# Calculated effective electron masses of crystals of space group Cm

For 8 crystals of space group Cm, the table gives effective electron masses. The values come from optB88-vdW calculations run in SIESTA. The column of mean atomic mass is taken from the formulas alone.

| crystal | mean atomic mass (u) | electron mass (mₑ) |
|---|---|---|
| GeBiSbSe4 | 102.8 | 0.3 |
| GeBiSbS4 | 75.9 | 0.4 |
| YScIn2N4 | 52.4 | 0.1 |
| LaY2ScO6 | 45.8 | 1.1 |
| Y3AlN4 | 43.7 | 0.3 |
| Rb2KNaS6 | 42.5 | 0.6 |
| Ga3AlN4 | 36.5 | 0.2 |
| NaLiSi4N6 | 18.9 | 0.4 |

Across these crystals, knowing the mean atomic mass says little about the effective electron mass. The mean effective electron mass is 0.2 mₑ among the 4 crystals that contain nitrogen and 0.6 mₑ among the others.

Not every crystal listed is known to be makeable. Calculations of this kind cannot decide that, and some exist only on paper.